# Results for films that contain sulfur: mean nearest-neighbour distance and surface energy

We calculated mean nearest-neighbour distance and surface energy for 12 films that contain sulfur. All values come from SevenNet-0 calculations carried out in SevenNet 0.13.0.

| crystal | crystal structure | film | mean nearest-neighbour distance (Å) | surface energy (J/m²) |
|---|---|---|---|---|
| FeS2(100) | Pnnm | 8.8 Å | 2.15 | 1.8 |
| ThS(110) | rock salt | 4.0 Å | 2.75 | 1.0 |
| Sr2SO(11-20) | R-3m | 5.9 Å | 2.59 | 0.8 |
| NaGdSeS(11-20) | R3m | 8.1 Å | 2.73 | 0.7 |
| MnS2(001) | Pa-3 | 5.4 Å | 2.20 | 0.6 |
| Zn2CdS3(110) | Cmc2_1 | 5.8 Å | 2.33 | 0.4 |
| Zn4HgS5(11-20) | R3m | 7.7 Å | 2.33 | 0.3 |
| GaCuSeS(010) | Cc | 3.8 Å | 2.26 | 0.3 |
| CuAsS(010) | Pnma | 5.6 Å | 2.24 | 0.3 |
| SnS2(001) | Fd-3m | 5.3 Å | 2.50 | 0.3 |
| Zn5Te2Se2S(11-20) | R3m | 6.2 Å | 2.44 | 0.2 |
| MgCdTeS(11-20) | R3m | 4.3 Å | 2.50 | 0.2 |

No clear connection between surface energy and mean nearest-neighbour distance can be seen among these crystals. The largest mean nearest-neighbour distance in the table belongs to ThS(110) (2.75 Å), the smallest to FeS2(100) (2.15 Å).